Calculated volume per atom and density for crystals that contain tantalum

The table below lists the volume per atom and density of 14 crystals that contain tantalum, calculated with PET-OMAD-S in UPET. The mean atomic mass was not a result of the calculations. It follows from the formula.

<table>
<tr><th>crystal</th><th>structure</th><th>volume per atom (Å³)</th><th>density (g/cm³)</th><th>mean atomic mass (u)</th></tr>
<tr><td>TaSbSe5</td><td>I4mm</td><td>44.61</td><td>3.71</td><td>100</td></tr>
<tr><td>Li2TaVS6</td><td>R3</td><td>17.62</td><td>4.13</td><td>44</td></tr>
<tr><td>Ti3TaAl2C2</td><td>P3m1</td><td>13.71</td><td>6.10</td><td>50</td></tr>
<tr><td>TaSi3Ge2C2</td><td>Cm</td><td>14.17</td><td>6.36</td><td>54</td></tr>
<tr><td>Li2TaSbO6</td><td>R-3</td><td>10.54</td><td>6.50</td><td>41</td></tr>
<tr><td>TaSbO5</td><td>Pm</td><td>13.81</td><td>6.58</td><td>55</td></tr>
<tr><td>TaVSe5</td><td>P-1</td><td>20.80</td><td>7.15</td><td>90</td></tr>
<tr><td>Ta2Nb4AsP5</td><td>Imm2</td><td>15.80</td><td>8.44</td><td>80</td></tr>
<tr><td>TaAl4W</td><td>Cmmm</td><td>15.50</td><td>8.44</td><td>79</td></tr>
<tr><td>Zr2TaC3</td><td>I4/mmm</td><td>12.02</td><td>9.19</td><td>67</td></tr>
<tr><td>Zr2TaGe2</td><td>P4/mbm</td><td>17.88</td><td>9.45</td><td>102</td></tr>
<tr><td>Ta3NbSi4</td><td>Pmmm</td><td>15.44</td><td>10.05</td><td>94</td></tr>
<tr><td>Ta2AsP</td><td>Pc</td><td>16.27</td><td>11.94</td><td>117</td></tr>
<tr><td>Hf2Ta3</td><td>C2/m</td><td>19.02</td><td>15.71</td><td>180</td></tr>
</table>

In most cases, the crystals with the higher density also showed the higher mean atomic mass. TaSbO5 and TaSbSe5 went against the tendency. The density was higher for TaSbO5 (6.58 g/cm³) than for TaSbSe5 (3.71 g/cm³), while the mean atomic mass of TaSbO5 (55 u) was lower than that of TaSbSe5 (100 u). Although the atoms of TaSbSe5 were heavier, it was the less dense of the two, because they took up more room: 44.61 Å³ per atom against 13.81 Å³ for TaSbO5. The 3 crystals that contain antimony had a mean density of 5.60 g/cm³, the others one of 8.81 g/cm³.